Band gap and effective hole mass of sheets that contain bismuth

The table we put together listed the band gap and effective hole mass of 7 sheets that contain bismuth, all calculated with GLLB-SC in GPAW. The geometries came from an earlier relaxation with r2SCAN.

```
crystal     band gap (eV)  hole mass (mₑ)
GeSnBi4Te8            0.5            0.47
ScBiSb2S6             2.1            1.05
ScGeBiSe4             1.8            0.50
BaBi2Te4              2.1            0.91
GeBiSbTe4             1.5            0.55
ScGeBiTe4             1.6            0.48
ScBiSb2Se6            1.6            1.02
```

When we split the table, the 4 crystals that contain germanium averaged a band gap of 1.4 eV and the rest one of 1.9 eV. We saw band gap follow effective hole mass in the main, so that a larger effective hole mass usually went with a larger band gap. An exception we marked was GeBiSbTe4. Its effective hole mass of 0.55 mₑ was larger than the 0.48 mₑ of ScGeBiTe4, but its band gap of 1.5 eV came out smaller than the 1.6 eV of ScGeBiTe4.